Table of minimum direct gaps for crystals that contain oxygen

The table lists minimum direct gaps for 12 crystals that contain oxygen, calculated at the PBE level with ABINIT 10.8.3. Structures used here come from an earlier relaxation with PBEsol. Mean atomic masses are taken from the formulas, not from the calculations.

<table>
<tr><th>crystal</th><th>structure</th><th>minimum direct gap (eV)</th><th>mean atomic mass (u)</th></tr>
<tr><td>SiO2</td><td>rutile</td><td>5.411</td><td>20</td></tr>
<tr><td>TiO2</td><td>Pnma</td><td>3.364</td><td>27</td></tr>
<tr><td>ZrTiO4</td><td>I-4m2</td><td>2.563</td><td>34</td></tr>
<tr><td>SrTiO3</td><td>Amm2</td><td>2.313</td><td>37</td></tr>
<tr><td>Zr3TiO8</td><td>P-43m</td><td>3.492</td><td>37</td></tr>
<tr><td>ZrO2</td><td>P2_1/c</td><td>3.707</td><td>41</td></tr>
<tr><td>ScAgO2</td><td>P6_3/mmc</td><td>2.803</td><td>46</td></tr>
<tr><td>Cu8SO3</td><td>P-42m</td><td>0.657</td><td>49</td></tr>
<tr><td>Cs3TaO8</td><td>I-42m</td><td>3.453</td><td>59</td></tr>
<tr><td>HfO2</td><td>P4_2/nmc</td><td>4.840</td><td>70</td></tr>
<tr><td>HfO2</td><td>fluorite</td><td>3.918</td><td>70</td></tr>
<tr><td>CsAgO</td><td>Cmcm</td><td>1.461</td><td>86</td></tr>
</table>

SiO2 has the largest minimum direct gap in the table (5.411 eV), and Cu8SO3 has the smallest minimum direct gap (0.657 eV). In this set, minimum direct gaps and mean atomic masses vary without any clear connection.